**Formation energy, mean nearest-neighbour distance, density and minimum direct gap across crystals that contain tin, computed values**

This report covers 12 crystals that contain tin. Their formation energy, mean nearest-neighbour distance, density and minimum direct gap were obtained from WC calculations carried out with SIESTA.

| crystal | formation energy (eV/atom) | mean nearest-neighbour distance (Å) | density (g/cm³) | minimum direct gap (eV) |
|---|---|---|---|---|
| BaSnB2O6 (R-3) | -2.442 | 1.5889 | 4.8 | 3.866 |
| Ba2ZrSnO6 (Fm-3m) | -2.935 | 2.2560 | 6.6 | 3.765 |
| ZnSnF6 (R-3) | -2.420 | 2.0145 | 4.7 | 3.702 |
| Ba4ZrSnO8 (C2/m) | -3.016 | 2.2385 | 6.4 | 3.236 |
| Mg2GeSnO6 (C2/m) | -2.021 | 2.0034 | 5.4 | 1.877 |
| TiSnPb2O6 (P4/mmm) | -1.926 | 2.1392 | 8.6 | 1.844 |
| WSnO5 (I4mm) | -1.707 | 1.8611 | 4.8 | 1.811 |
| Zn4CdSnO6 (R3) | -1.448 | 2.0134 | 6.2 | 1.549 |
| ZrTiSn2O6 (P4/mmm) | -2.432 | 2.1332 | 6.0 | 1.155 |
| Si5Ge6Sn (Cm) | 0.040 | 2.4265 | 4.2 | 0.355 |
| SnO2 (rutile) | -1.704 | 2.0888 | 6.6 | 0.300 |
| CsSnI3 (cubic perovskite) | -1.223 | 3.3546 | 4.4 | 0.217 |

Crystals with a higher formation energy tend to have a smaller minimum direct gap, though this is not a strict rule. An example that breaks the trend is TiSnPb2O6, which has a higher formation energy than ZrTiSn2O6 (-1.926 eV/atom and -2.432 eV/atom) but a minimum direct gap that is larger (1.844 eV and 1.155 eV). WSnO5 and SnO2 have almost the same formation energy, -1.707 eV/atom and -1.704 eV/atom, but their minimum direct gap differs clearly, 1.811 eV against 0.300 eV.